## Crystals that contain ruthenium and their transverse speed of sound and minimum optical phonon frequency

The table lists 11 crystals that contain ruthenium. For each crystal it gives the transverse speed of sound and minimum optical phonon frequency. All values were calculated with PBEsol in CP2K.

| crystal | structure | transverse speed of sound (km/s) | min. optical phonon at Γ (cm⁻¹) |
|---|---|---|---|
| Al2Ru | I4/mmm | 4.5 | 254 |
| Ba2TiRuO6 | Fm-3m | 4.0 | 137 |
| Al2RhRu | P4/mmm | 3.9 | 145 |
| NbCo2Ru | P4/mmm | 3.7 | 163 |
| NbCoIrRu | Pmmm | 3.4 | 145 |
| TaCoIrRu | Pmmm | 3.2 | 125 |
| NiRuSi4 | P4/mmm | 3.0 | 122 |
| RuWN2 | P3m1 | 2.7 | 87 |
| TaNbRu2 | P4/mmm | 2.7 | 114 |
| RuBiO3 | R3c | 2.5 | 86 |
| CaRu4Sb12 | Im-3 | 2.3 | 27 |

The transverse speed of sound mostly grows with the minimum optical phonon frequency. A few crystals may break this pattern. An exception: NbCo2Ru has a minimum optical phonon frequency of 163 cm⁻¹, above the 137 cm⁻¹ of Ba2TiRuO6. Its transverse speed of sound, 3.7 km/s, is lower than the 4.0 km/s of Ba2TiRuO6. The minimum optical phonon frequency ranges from 27 cm⁻¹ to 254 cm⁻¹. The low end is CaRu4Sb12. The high end is Al2Ru.